The table below lists the effective hole masses of 11 crystals that contain oxygen, calculated with LDA in the unnamed plane-wave code. The mean atomic mass in the table is not a result of the calculations. It follows directly from the chemical formula.

\begin{tabular}{lrrr}
\hline
crystal & structure & hole mass (mₑ) & mean atomic mass (u) \\
\hline
ZnO & wurtzite & 0.44 & 41 \\
Zr2SnPbO6 & Pmm2 & 0.53 & 60 \\
BaZrTi2O7 & Imma & 0.74 & 40 \\
ScInO3 & P6\_3/mmc & 1.37 & 42 \\
HfSiGe2O8 & Cmm2 & 1.55 & 40 \\
La3ScO6 & Cm & 2.10 & 56 \\
Li8GeO6 & P6\_3cm & 2.22 & 15 \\
SrTiAl2O6 & I-42m & 0.99 & 29 \\
SrCaHf4Sn2O12 & I4/mmm & 1.11 & 64 \\
ScGaO3 & P6\_3/mmc & 1.05 & 33 \\
ScInO3 & R-3 & 1.78 & 42 \\
\hline
\end{tabular}

The largest effective hole mass in the table belongs to Li8GeO6 and the smallest effective hole mass to ZnO. For these crystals, knowing the effective hole mass tells you little about the mean atomic mass.